## Table of Debye temperature and entropy at 298 K for crystals of the Cu3Au type

PET-OMAD-S calculations in UPET 0.3.1 supply the Debye temperature and entropy at 298 K for the 11 crystals of the Cu3Au type of this table.

| crystal | elastic Debye temperature (K) | entropy at 298 K (J/(K·mol of atoms)) |
|---|---|---|
| NaPb3 | 130.5 | 55.05 |
| Ag3Sn | 193.4 | 46.75 |
| AuPt3 | 187.3 | 41.33 |
| Ag3Pd | 255.5 | 39.13 |
| LiGa3 | 228.6 | 38.43 |
| YPd3 | 309.8 | 38.17 |
| Pd3Pt | 257.1 | 35.98 |
| MgPd3 | 290.8 | 34.25 |
| Rh3Ir | 494.9 | 31.01 |
| VRh3 | 528.6 | 29.60 |
| Ti3Al | 421.2 | 28.29 |

Of the crystals listed, VRh3 has the highest Debye temperature, at 528.6 K, and NaPb3 the lowest, at 130.5 K. Crystals with a higher entropy at 298 K tend to have a lower Debye temperature, though not in every case. Compared with AuPt3, Ag3Sn has the higher entropy at 298 K (46.75 J/(K·mol of atoms) against 41.33 J/(K·mol of atoms)) and still the higher Debye temperature (193.4 K against 187.3 K).